# Data brief on crystals of four elements: minimum optical phonon frequency, bulk modulus and maximum zone-centre phonon frequency without LO shift

The table lists 10 crystals of four elements with their minimum optical phonon frequency, bulk modulus and maximum zone-centre phonon frequency without LO shift. I calculated all values with SevenNet-l3i5 in SevenNet.

```
crystal     structure  min. optical phonon at Γ (cm⁻¹)  bulk modulus (GPa)  max. phonon at Γ, no LO shift (cm⁻¹)
Zn3CdHgSe5       Imm2                               28                  50                                 203.5
ZnCd5Se5S          Pm                               31                  47                                 247.9
TiCdCu2Se4      I-42m                               40                  56                                 305.2
YCd4AsO4       P4/mmm                               50                  81                                 422.0
MgZn3Cu2O6         R3                               61                 114                                 491.1
LiTa2AgO6          R3                               71                 106                                 885.6
TaAg2SbO6         R-3                               73                 178                                 832.0
SiGeSn2O8        Pmmm                              107                 210                                 801.8
TiTaSi3Ge          C2                              119                 146                                 412.6
Na2AlGaO4        C2/m                              168                 130                                 574.9
```

Where the minimum optical phonon frequency is higher, the bulk modulus is usually higher too. I note an exception in Na2AlGaO4 and TaAg2SbO6. The minimum optical phonon frequency is 168 cm⁻¹ for Na2AlGaO4 and 73 cm⁻¹ for TaAg2SbO6, and the bulk modulus is 130 GPa and 178 GPa, so the bulk modulus of Na2AlGaO4 is lower. Mean bulk modulus: 58 GPa for the 4 crystals that contain cadmium, 147 GPa for all others.